**Computed Poisson's ratio, shear modulus, density and elastic constant C12 across crystals of space group P3m1**

For each of 19 crystals of space group P3m1, the table gives the Poisson's ratio, shear modulus, density and elastic constant C12 as calculated with PET-OMAD-S in UPET 0.3.1.

| crystal | Poisson's ratio | shear modulus (GPa) | density (g/cm³) | C12 (GPa) |
|---|---|---|---|---|
| CaMgTe2 | 0.41 | 4.8 | 3.49 | 22 |
| Mg4TeSe2S | 0.38 | 11.3 | 3.21 | 40 |
| SnPbSeS | 0.23 | 19.5 | 6.83 | 21 |
| TiTaSi2C4 | 0.32 | 82.1 | 5.79 | 112 |
| AlGaBiAs | 0.30 | 22.8 | 5.84 | 38 |
| Zn6Te3Se2S | 0.30 | 25.3 | 5.42 | 41 |
| Si5Ge | 0.26 | 48.8 | 2.89 | 52 |
| GaBAs2 | 0.25 | 53.3 | 5.34 | 53 |
| Al2InSb2As | 0.28 | 25.1 | 4.70 | 33 |
| Al2GaSb2As | 0.27 | 29.4 | 4.57 | 35 |
| TiMoCN | 0.27 | 155.6 | 7.05 | 147 |
| Nb3VSiC3 | 0.27 | 126.3 | 6.96 | 136 |
| Cu2AgRu | 0.36 | 51.6 | 10.46 | 182 |
| Hf2Si4Ge3C3 | 0.37 | 30.5 | 5.82 | 76 |
| CdSiN2 | 0.31 | 67.0 | 5.81 | 102 |
| ZrHfNbN3 | 0.27 | 140.5 | 9.98 | 142 |
| AlIn2N3 | 0.32 | 60.4 | 5.99 | 102 |
| AlInBi2 | 0.32 | 15.7 | 6.67 | 29 |
| TaV5CN5 | 0.28 | 149.8 | 8.06 | 178 |

Values of shear modulus range from 4.8 GPa for CaMgTe2 to 155.6 GPa for TiMoCN. As a tendency, a higher elastic constant C12 goes with a higher shear modulus.

Compare Cu2AgRu with TiTaSi2C4: the elastic constant C12 is 182 GPa against 112 GPa, so higher for Cu2AgRu, while the shear modulus of Cu2AgRu is lower, 51.6 GPa against 82.1 GPa. The mean shear modulus is 114.7 GPa over the 5 crystals that contain nitrogen and 39.0 GPa over the remainder.